For 6 crystals of space group P2_1/m, the effective electron mass and minimum direct gap were calculated with GLLB-SC in GPAW 26.7.0. The values are collected in the following table. Structural relaxation preceded these calculations and was performed with r2SCAN.

```
crystal  electron mass (mₑ)  minimum direct gap (eV)
Ag3SnP7                0.34                     1.17
ZrHfSe4                0.39                     1.46
Si2PbN4                0.41                     2.14
Ag2CO3                 0.70                     2.09
Y2O3                   0.96                     5.86
TaVO5                  3.38                     3.21
```

The table shows a tendency for the effective electron mass to be larger in crystals whose minimum direct gap is larger. One counterexample is Si2PbN4, whose minimum direct gap of 2.14 eV is larger than that of Ag2CO3 (2.09 eV). Its effective electron mass of 0.41 mₑ is nevertheless smaller than the 0.70 mₑ found for Ag2CO3. A mean effective electron mass of 1.68 mₑ is found for the 3 crystals that contain oxygen, compared with 0.38 mₑ for the rest.